### Crystals of two elements: mean nearest-neighbour distance, effective electron mass, minimum direct gap and effective hole mass

What follows are the calculated mean nearest-neighbour distance, effective electron mass, minimum direct gap and effective hole mass of 7 crystals of two elements. The method was PBE, and the program was Quantum ESPRESSO.

```
crystal     structure  mean nearest-neighbour distance (Å)  electron mass (mₑ)  minimum direct gap (eV)  hole mass (mₑ)
Si3N4            P31c                                 1.74                0.72                     4.74            1.42
HfO2           Pca2_1                                 2.06                2.04                     4.65            1.92
BP               R-3m                                 1.87                0.35                     2.43            0.26
Na2Te    antifluorite                                 3.18                0.21                     2.02            0.65
Na2S         P6_3/mmc                                 2.85                0.24                     1.69            0.57
Cs2S3          Cmc2_1                                 2.64                0.72                     1.41            3.99
Na3Sb        P6_3/mmc                                 3.13                0.06                     0.40            0.17
```

At the top of the mean nearest-neighbour distance scale sits Na2Te, with 3.18 Å. At the bottom sits Si3N4, with 1.74 Å. There is a clear tendency here. The mean nearest-neighbour distance is usually smaller when the effective electron mass is larger. Compare HfO2 with Si3N4. The effective electron mass is 2.04 mₑ for HfO2 and 0.72 mₑ for Si3N4. The mean nearest-neighbour distance is 2.06 Å for HfO2 and 1.74 Å for Si3N4. So HfO2 has the larger effective electron mass but the larger mean nearest-neighbour distance.